For each of 7 crystals that contain iodine, the table gives band gap, mean nearest-neighbour distance and density. These are revPBE+D3 results obtained with SIESTA.

| crystal | band gap (eV) | mean nearest-neighbour distance (Å) | density (g/cm³) |
|---|---|---|---|
| MgCdI4 (P2_1/m) | 2.55 | 2.79 | 4.413 |
| Mg2CdHgI8 (Pm) | 2.11 | 2.79 | 4.723 |
| MgHgI4 (P2_1/m) | 1.89 | 2.79 | 5.035 |
| MgI2 (R-3m) | 3.41 | 2.95 | 4.424 |
| Sr2IBrCl2 (R3m) | 4.89 | 3.07 | 3.588 |
| BiI (C2/m) | 0.67 | 3.12 | 6.722 |
| LaI3 (P6_3/m) | 2.27 | 3.34 | 5.490 |

Band gap: maximum 4.89 eV (Sr2IBrCl2), minimum 0.67 eV (BiI). Crystals with a larger band gap mostly have a lower density. Compare MgI2 and MgCdI4: band gap 3.41 eV against 2.55 eV, density 4.424 g/cm³ against 4.413 g/cm³. Here the larger band gap comes with a density that is higher.